**Computed Grüneisen parameter and Poisson's ratio for a set of crystals of three elements**

All entries in the table below, the Grüneisen parameter and Poisson's ratio of 15 crystals of three elements, are results of calculations with PBEsol performed in Quantum ESPRESSO.

```
crystal                Grüneisen parameter at 300 K  Poisson's ratio
ScAlAu2 (Heusler)                             2.554            0.406
ZrInAu2 (Heusler)                             2.487            0.397
MgAgSb (half-Heusler)                         1.840            0.369
LiAlAu2 (Heusler)                             2.367            0.348
LiNi2Si (Heusler)                             1.721            0.318
CsRbI2 (P4/mmm)                               1.650            0.303
RbKCl2 (P4/mmm)                               1.631            0.280
Cs2RbI3 (P-3m1)                               2.245            0.254
Na4SeS (P4/mmm)                               1.344            0.245
La3InN (Pm-3m)                                1.183            0.240
TaSiAs (P4/nmm)                               1.567            0.238
RbBrO3 (R3m)                                  1.583            0.237
Y2PS (P4/mmm)                                 1.577            0.227
Al4RuOs (Cmmm)                                1.678            0.204
Mg8SiGe3 (Pm-3m)                              1.363            0.184
```

On the whole, the Poisson's ratio is higher in crystals whose Grüneisen parameter is larger, although not in every case. A counterexample is provided by Al4RuOs and Na4SeS. With a Grüneisen parameter of 1.678, Al4RuOs lies above Na4SeS at 1.344, but its Poisson's ratio, at 0.204, is lower than the 0.245 found for Na4SeS. Compare CsRbI2 and Al4RuOs: the Grüneisen parameter is 1.650 and 1.678, nearly identical, whereas the Poisson's ratio is 0.303 and 0.204. For the 3 crystals that contain gold, the Grüneisen parameter averages 2.469. The other crystals in the table average 1.615.